### Computed maximum shift of a host atom and defect formation energy for point defects in crystals that contain zinc

The table below lists the maximum shift of a host atom and defect formation energy of 13 point defects in crystals that contain zinc, all calculated with MACE-MPA-0+D3(BJ) in MACE.

\begin{tabular}{lrrrr}
\hline
crystal & crystal structure & defect & max. shift of a host atom (Å) & defect formation energy (eV) \\
\hline
Mg6ZnCdO8 & P4/mmm & Mg vacancy (site 3 of 3), cell of 31 atoms & 0.16 & 5.677 \\
MgZnO2 & P-4m2 & O vacancy, cell of 31 atoms & 0.33 & 5.422 \\
Zn2Sn3O8 & P6\_3mc & Zn vacancy (4-fold site), cell of 25 atoms & 0.10 & 5.393 \\
MgZn4O5 & R3m & Zn vacancy (site 1 of 4), cell of 29 atoms & 0.17 & 5.049 \\
Mg3ZnSi4N8 & P1 & N vacancy (site 4 of 8), cell of 31 atoms & 0.08 & 4.939 \\
Mg3Zn5O8 & Amm2 & O vacancy (site 5 of 5), cell of 31 atoms & 0.31 & 4.843 \\
MgZn5O6 & P3m1 & O vacancy (site 4 of 6), cell of 35 atoms & 0.33 & 4.244 \\
ZnH4SeN2 & P2\_1 & Zn-on-Se antisite, cell of 32 atoms & 0.49 & 3.144 \\
Zn2GeSnO6 & R3 & Zn-on-Ge antisite, cell of 40 atoms & 0.17 & 3.100 \\
LaZnPO & P4/nmm & P vacancy, −2.4\% biaxial strain in the (001) plane, cell of 31 atoms & 0.20 & 2.199 \\
Cu2ZnSnS4 & I-42m & S vacancy, cell of 31 atoms & 0.89 & 2.083 \\
Mg2ZnO3 & Immm & Li interstitial, cell of 31 atoms & 0.43 & 1.917 \\
ZnSe & zinc blende & O interstitial, cell of 33 atoms & 0.76 & -0.065 \\
\hline
\end{tabular}

The S vacancy in Cu2ZnSnS4 has the largest maximum shift of a host atom in the table, 0.89 Å, and the N vacancy in Mg3ZnSi4N8 the smallest maximum shift of a host atom, 0.08 Å. As a loose trend, the defect formation energy is lower in those crystals whose maximum shift of a host atom is larger. One pair that breaks the pattern is the O vacancy in MgZnO2 and the Zn-on-Ge antisite in Zn2GeSnO6. Although the O vacancy in MgZnO2 has a larger maximum shift of a host atom (0.33 Å, compared with 0.17 Å for the Zn-on-Ge antisite in Zn2GeSnO6), its defect formation energy is higher (5.422 eV, compared with 3.100 eV). Those 9 crystals that contain oxygen come out at 0.24 Å for the mean maximum shift of a host atom, and the remaining crystals at 0.56 Å.

These energies are for neutral defects, with atoms exchanged against the pure elements.